# Calculated volume per atom, Young's modulus and Grüneisen parameter for crystals that contain phosphorus

Below are the volume per atom, Young's modulus and Grüneisen parameter of 8 crystals that contain phosphorus. All values were calculated with PBEsol in VASP 6.6.1.

```
crystal    structure  volume per atom (Å³)  Young's modulus (GPa)  Grüneisen parameter at 300 K
YNi2P2        I4/mmm                 13.64                 235.43                           2.0
Ta4As3P           C2                 16.67                 279.96                           1.5
Ba2PI           R-3m                 38.74                  38.92                           1.4
TaNb3P4           C2                 15.52                 303.21                           1.4
BaFe2P2       I4/mmm                 17.34                 155.24                           1.2
Al6PN5          P31m                 11.72                 243.49                           0.8
Ga4AsP3        P-4m2                 20.70                 125.66                           0.7
AlGa2SbP2       P3m1                 22.89                  97.93                           0.6
```

The Young's modulus of TaNb3P4, 303.21 GPa, is the highest value in the table, and that of Ba2PI, 38.92 GPa, is the lowest. The Young's modulus and the volume per atom tend to move in opposite directions: a higher Young's modulus usually goes with a smaller volume per atom. Ta4As3P goes against this tendency: its Young's modulus is higher than that of YNi2P2 (279.96 GPa against 235.43 GPa), yet its volume per atom is larger (16.67 Å³ against 13.64 Å³).